Calculated minimum direct gaps for crystals that contain sulfur

For 18 crystals that contain sulfur, the minimum direct gaps were calculated with PBE using FLEUR, and the results are collected below. Keep in mind that the mean atomic mass comes straight from the formula, not from the calculations.

```
crystal     structure  mean atomic mass (u)  minimum direct gap (eV)
Hf2SN2       P6_3/mmc                  83.4                     1.98
Zn2TeS           P3m1                  72.6                     0.24
Zn2TeS            R3m                  72.6                     0.32
CuBS2           I-42d                  34.6                     1.73
Mg6ZnS7          R-3m                  31.1                     2.24
TiPbSO2          P4mm                  63.8                     1.52
AlGaCu2S4         I-4                  44.0                     1.10
ZrSO            P2_13                  46.4                     3.09
B2TeS2         I4_1md                  42.7                     1.80
CuBiS2          I-42d                  84.2                     0.46
Cd4HgS5         I-4m2                  81.1                     0.66
Sc2S3            C2/m                  37.2                     1.54
ZrSn3S8          R-3m                  58.7                     0.74
MgZn3Te2S2       P3m1                  67.5                     0.50
Ge4Te2SeS        P2/m                  82.1                     0.22
PtPb3S8          R-3m                  89.4                     0.29
BaHfS3       P6_3/mmc                  82.4                     0.20
CdZnS2           P3m1                  60.5                     1.32
```

The largest minimum direct gap belongs to ZrSO, and the smallest to BaHfS3. A larger minimum direct gap tends to come with a lower mean atomic mass in this table. Hf2SN2 and ZrSn3S8 go against this: Hf2SN2 has a minimum direct gap of 1.98 eV and ZrSn3S8 one of 0.74 eV, but the mean atomic mass is 83.4 u for Hf2SN2 and 58.7 u for ZrSn3S8, so that of Hf2SN2 is higher. TiPbSO2 and Sc2S3 have nearly the same minimum direct gap (1.52 eV and 1.54 eV) but clearly different mean atomic masses (63.8 u and 37.2 u).